Crystals of space group P3m1: elastic constant C13 and minimum optical phonon frequency

The table below lists the elastic constant C13 and minimum optical phonon frequency of 9 crystals of space group P3m1, all of which were calculated with PET-OMat-S in UPET 0.3.1.

| crystal | C13 (GPa) | min. optical phonon at Γ (cm⁻¹) |
|---|---|---|
| Ga3P2N | 44 | 71.39 |
| ScAlSb2 | 35 | 30.47 |
| Sc4AlGa3N8 | 108 | 54.67 |
| MnCrBiP | 34 | 89.78 |
| Ge2PbC3 | 54 | 77.53 |
| Al3SbPN | 61 | 68.23 |
| Mg2AsI | 18 | 49.83 |
| Li2ZnSi3 | 24 | 122.70 |
| ZrNb5CN5 | 172 | 78.51 |

Knowing the elastic constant C13 of a crystal in this table does not give a clear indication of its minimum optical phonon frequency. The two ends of the range of minimum optical phonon frequency are Li2ZnSi3, with the highest minimum optical phonon frequency of 122.70 cm⁻¹, and ScAlSb2, with the lowest minimum optical phonon frequency of 30.47 cm⁻¹.